## Crystals with the half-Heusler structure: lattice parameter a and band gap

For 13 crystals with the half-Heusler structure, I calculated lattice parameter a and band gap with PBEsol in Quantum ESPRESSO, and the table collects them.

```
crystal  a (Å)  band gap (eV)
TaTlPt    6.24           1.00
TiIrAs    5.88           0.86
NbRhSn    6.13           0.67
TaRuAs    5.91           0.54
ScPdAs    6.06           0.50
ZrIrAs    6.09           0.47
ScAuSi    6.11           0.39
NbNiSi    5.61           0.00
NiSiC     5.00           0.00
AlCuGe    5.82           0.00
CoSiC     4.95           0.00
VMoSi     5.81           0.00
HfIrAs    6.08           0.00
```

In the series TiIrAs 0.86 eV, ZrIrAs 0.47 eV, HfIrAs 0.00 eV, each step down the group decreases the band gap. There is a tendency for band gap and lattice parameter a to rise together: where the band gap is larger, the lattice parameter a is usually larger too.

TiIrAs goes against this: its band gap is larger than that of ScAuSi (0.86 eV against 0.39 eV), yet its lattice parameter a is smaller, 5.88 Å against 6.11 Å. Averaged over the 5 crystals that contain silicon, the band gap is 0.08 eV, compared with 0.51 eV for the rest. Calculated at the PBEsol level, band gaps are typically smaller than measured.